### Calculated transverse speed of sound and electron mean free path at 300 K of crystals of space group P6/mmm

We calculated the transverse speed of sound and electron mean free path at 300 K of 11 crystals of space group P6/mmm. The method was PBEsol, and the program was the unnamed code. The results are in the table.

| crystal | transverse speed of sound (km/s) | electron mean free path at 300 K (nm) |
|---|---|---|
| Ti | 3.650 | 3.2 |
| TiCu2 | 2.931 | 4.2 |
| Hf | 2.147 | 4.6 |
| In2Ni3Au | 2.127 | 6.6 |
| CaPd5 | 2.595 | 6.8 |
| NbB2 | 5.607 | 7.7 |
| VB2 | 6.996 | 9.9 |
| LuB2 | 4.307 | 11.7 |
| MgCu2 | 2.605 | 13.9 |
| SrGa2Pt3 | 2.357 | 14.6 |
| Ni3AuSn2 | 2.267 | 15.8 |

The electron mean free path at 300 K was longest for Ni3AuSn2 (15.8 nm) and shortest for Ti (3.2 nm). No clear pattern connected electron mean free path at 300 K with transverse speed of sound among these crystals.